With WC in PySCF 2.15.1, the maximum atomic spin moments were calculated for 6 crystals of two elements. The table collects the results. For the crystal structures, a prior relaxation with PBEsol was used. No calculation is needed for the mean atomic mass, which follows from the formula alone.

| crystal | structure | mean atomic mass (u) | max. spin moment of an atom (μB) |
|---|---|---|---|
| NdB6 | Pm-3m | 29.87 | 3.38 |
| Gd2O3 | P-3m1 | 72.50 | 7.00 |
| GdB6 | Pm-3m | 31.73 | 7.01 |
| GdPt2 | cubic Laves | 182.47 | 7.03 |
| GdZn2 | cubic Laves | 96.00 | 7.22 |
| GdZn | CsCl type | 111.31 | 7.47 |

At the top end of the maximum atomic spin moment range stands GdZn with 7.47 μB. The bottom end is NdB6 with 3.38 μB. On the whole, mean atomic mass follows maximum atomic spin moment: where the maximum atomic spin moment is larger, the mean atomic mass tends to be higher. Against this tendency, GdB6 has a larger maximum atomic spin moment than Gd2O3 (7.01 μB against 7.00 μB) but a lower mean atomic mass (31.73 u against 72.50 u). Similar maximum atomic spin moment (7.00 μB for Gd2O3, 7.03 μB for GdPt2) goes here with a clearly different mean atomic mass (72.50 u and 182.47 u).